All values of lattice parameter c and maximum zone-centre phonon frequency without LO shift in this table come from PET-OMAD-S+D3(BJ) calculations performed with UPET 0.3.1 on 9 crystals with the wurtzite structure.

```
crystal  c (Å)  max. phonon at Γ, no LO shift (cm⁻¹)
BeO       4.35                                   876
GaSb      7.02                                   225
BN        4.19                                  1139
InP       6.75                                   337
GaN       5.16                                   690
InSb      7.49                                   182
InN       5.68                                   571
GaAs      6.52                                   266
AlN       4.95                                   727
```

The lowest maximum zone-centre phonon frequency without LO shift is found for InSb (182 cm⁻¹), the highest maximum zone-centre phonon frequency without LO shift for BN (1139 cm⁻¹). In most cases, a larger lattice parameter c goes together with a lower maximum zone-centre phonon frequency without LO shift. Compared with GaAs, InP has a larger lattice parameter c (6.75 Å vs. 6.52 Å) and still a higher maximum zone-centre phonon frequency without LO shift (337 cm⁻¹ vs. 266 cm⁻¹), contrary to the trend. Going down the group of the exchanged element, the maximum zone-centre phonon frequency without LO shift drops with every step (BN 1139 cm⁻¹, AlN 727 cm⁻¹, GaN 690 cm⁻¹, InN 571 cm⁻¹). On average, crystals that contain nitrogen (4 of them) show a maximum zone-centre phonon frequency without LO shift of 782 cm⁻¹, and the others one of 377 cm⁻¹.